## Calculated surface energy, ionisation energy and minimum direct gap of films that contain lutetium

Here we collect 9 films that contain lutetium and their surface energy, ionisation energy and minimum direct gap. Every value was calculated with PBE, using CP2K.

| crystal | crystal structure | film | surface energy (J/m²) | ionisation energy (eV) | minimum direct gap (eV) |
|---|---|---|---|---|---|
| Lu2Si3N4O3(100) | P-42_1m | 3.8 Å | 1.72 | 5.4 | 2.57 |
| LuF3(0001) | P-3c1 | 3.4 Å | 0.41 | 8.5 | 5.99 |
| NaLuO2(001) | I4_1/amd | 7.5 Å | 0.81 | 4.3 | 2.84 |
| LaLuO3(010) | P2_1/m | 3.8 Å | 0.85 | 4.4 | 3.20 |
| La2LuYO6(010) | Cm | 5.7 Å | 1.12 | 3.9 | 2.65 |
| LuY2Ni3Sb3(11-20) | P3m1 | 4.5 Å | 1.17 | 3.4 | 0.33 |
| KLuF4(11-20) | R-3m | 7.8 Å | 0.31 | 7.3 | 5.94 |
| LuTiClO3(100) | C2/m | 4.8 Å | 0.76 | 6.7 | 2.63 |
| La3LuO6(11-20) | P3m1 | 7.7 Å | 0.92 | 3.9 | 2.74 |

There is a rough trend that the surface energy is lower where the minimum direct gap is larger. LaLuO3(010) and LuTiClO3(100) go the other way. Although the minimum direct gap of LaLuO3(010) (3.20 eV) is larger than that of LuTiClO3(100) (2.63 eV), the surface energy of LaLuO3(010) (0.85 J/m²) is higher than that of LuTiClO3(100) (0.76 J/m²). Of all crystals in the table, LuF3(0001) has the largest minimum direct gap (5.99 eV) and LuY2Ni3Sb3(11-20) the smallest minimum direct gap (0.33 eV).